Calculations with PBE, run in SIESTA, provide the Poisson's ratio and density of the 6 crystals of space group I4/mmm listed below. Volumes calculated with PBE tend to be slightly larger than measured ones, so the densities are slightly too low.

```
crystal       Poisson's ratio  density (g/cm³)
Au                      0.426             17.9
ZrH2                    0.394              5.6
Li2PdH4                 0.303              3.1
BaO2                    0.285              5.4
Sr2Ca2AsPBr2            0.244              3.7
C                       0.108              3.3
```

- The extremes of the density in this set are Au, at 17.9 g/cm³, and Li2PdH4, at 3.1 g/cm³, the former being the highest and the latter the lowest.
- A higher density is usually accompanied by a higher Poisson's ratio in this table.
- Not every crystal fits. Sr2Ca2AsPBr2 has a higher density than Li2PdH4 (3.7 g/cm³ against 3.1 g/cm³), but a lower Poisson's ratio (0.244 against 0.303).